**Table of mean nearest-neighbour distance, density, minimum optical phonon frequency and maximum zone-centre phonon frequency without LO shift: crystals that contain gallium**

The table below lists the mean nearest-neighbour distance, density, minimum optical phonon frequency and maximum zone-centre phonon frequency without LO shift of 11 crystals that contain gallium, all calculated with PBE in VASP 6.6.1.

| crystal | mean nearest-neighbour distance (Å) | density (g/cm³) | min. optical phonon at Γ (cm⁻¹) | max. phonon at Γ, no LO shift (cm⁻¹) |
|---|---|---|---|---|
| AlGaO3 (R3c) | 1.9008 | 5.12 | 180.91 | 683.8 |
| YMgGaO4 (I4mm) | 1.9445 | 4.99 | -204.27 | 747.9 |
| BaGaGeH (P3m1) | 2.1718 | 5.38 | 96.42 | 1104.7 |
| Sc3Ga2N5 (I4/mmm) | 2.1875 | 5.21 | 20.81 | 673.0 |
| GaBAs2 (R3m) | 2.1963 | 5.12 | 84.48 | 624.2 |
| Ga3B2SbAs4 (R3m) | 2.2898 | 5.20 | 37.77 | 629.7 |
| Al5GaP6 (P31m) | 2.3807 | 2.59 | 98.13 | 426.0 |
| LiGa2Pt (Heusler) | 2.6758 | 9.61 | 124.40 | 327.9 |
| Al4GaInSb6 (P3m1) | 2.7047 | 4.54 | 27.07 | 314.2 |
| LiSc2Ga2 (P4/mbm) | 2.7255 | 4.03 | 80.15 | 391.8 |
| Ti2AlGa (Cmmm) | 2.8065 | 5.01 | 122.55 | 332.2 |

The mean nearest-neighbour distances range from 1.9008 Å for AlGaO3 to 2.8065 Å for Ti2AlGa. A larger mean nearest-neighbour distance usually goes with a lower maximum zone-centre phonon frequency without LO shift in this table. The trend does not hold for BaGaGeH and AlGaO3. Although the mean nearest-neighbour distance of BaGaGeH is larger (2.1718 Å compared with 1.9008 Å), its maximum zone-centre phonon frequency without LO shift of 1104.7 cm⁻¹ is higher than the 683.8 cm⁻¹ of AlGaO3. With mean nearest-neighbour distances of 2.1718 Å and 2.1875 Å, BaGaGeH and Sc3Ga2N5 are nearly alike in this respect, but their maximum zone-centre phonon frequencies without LO shift, 1104.7 cm⁻¹ and 673.0 cm⁻¹, are clearly apart.

Volumes calculated with PBE are usually slightly larger than measured, which makes the densities slightly too low. Where the table shows a negative phonon frequency, the frequency is in fact imaginary, which signals that the structure is not stable in this form.